Below, 16 crystals of space group P4_2/mnm are listed together with their density, band gap and mean nearest-neighbour distance. All values were computed in CP2K 2026.2 with PBE.

```
crystal,density (g/cm³),band gap (eV),mean nearest-neighbour distance (Å)
Li2TiF6,2.861,4.4,1.931
MgO,2.555,3.0,1.983
CaTa2O6,7.225,2.6,2.022
Al2MoO6,4.587,0.7,1.902
In2MoO6,6.045,0.7,1.990
Nb2CoO6,5.365,0.6,2.009
Ga2MoO6,5.653,0.5,1.942
CoP2O6,4.711,0.2,1.762
WO2,10.730,0.0,1.973
PtO2,11.039,0.0,2.010
Ga3Re,8.656,0.0,2.521
Ga3Ir,9.122,0.0,2.478
TcO2,6.615,0.0,1.952
CdO,5.922,0.0,2.206
TiNi4As2,7.833,0.0,2.406
Ga3Co,6.972,0.0,2.381
```

A larger band gap is, for most entries, accompanied by a lower density. Compared with CoP2O6, CaTa2O6 combines a larger band gap (2.6 eV versus 0.2 eV) with a higher density (7.225 g/cm³ versus 4.711 g/cm³), contrary to the tendency stated above.

Among these crystals, PtO2 has the highest density (11.039 g/cm³) and MgO the lowest density (2.555 g/cm³). For Al2MoO6 4.587 g/cm³, Ga2MoO6 5.653 g/cm³, In2MoO6 6.045 g/cm³, where only one element changes down a group, each step brings a rise in the density.